Films with (100) faces: work function and density of states near the Fermi level

The table below lists 10 films with (100) faces with their work function and density of states near the Fermi level, all calculated with PW91 in GPAW. All calculations start from structures relaxed with PBEsol.

| crystal | crystal structure | film | work function (eV) | DOS within 0.2 eV of the Fermi level (states/eV per atom) |
|---|---|---|---|---|
| Ti3VSi2(100) | – | 10 Å, V at the surface | 3.896 | 1.020 |
| Ti3AlSi2(100) | – | 10 Å, Al at the surface | 3.347 | 0.686 |
| NbGeSb(100) | P4/nmm | 9.2 Å | 4.379 | 0.669 |
| RuPb2(100) | rutile | 6.7 Å | 4.006 | 0.570 |
| Ti2WSi6(100) | C2/m | 8.1 Å | 4.218 | 0.468 |
| V5Se2O8(100) | – | 11 Å, Se at the surface | 5.136 | 0.460 |
| HfTiSi2Ge2(100) | C2 | 8.7 Å | 4.089 | 0.458 |
| Mo2SeO3(100) | – | 9 Å, Se at the surface | 4.965 | 0.416 |
| ScIrSi3(100) | I4mm | 8.1 Å | 4.441 | 0.406 |
| PtSi(100) | Pnma | 11.1 Å | 5.009 | 0.296 |

The density of states near the Fermi level and the work function mostly move in opposite directions here. A crystal with a higher density of states near the Fermi level usually has a smaller work function. One exception is V5Se2O8(100) compared with ScIrSi3(100): V5Se2O8(100) has the higher density of states near the Fermi level of the two (0.460 states/eV per atom against 0.406 states/eV per atom), yet its work function is larger (5.136 eV against 4.441 eV). A good pair to compare is V5Se2O8(100) and HfTiSi2Ge2(100). Their densities of states near the Fermi level are close, at 0.460 states/eV per atom and 0.458 states/eV per atom, while their work functions are well apart, at 5.136 eV and 4.089 eV. The work function is largest for V5Se2O8(100) (5.136 eV) and smallest for Ti3AlSi2(100) (3.347 eV).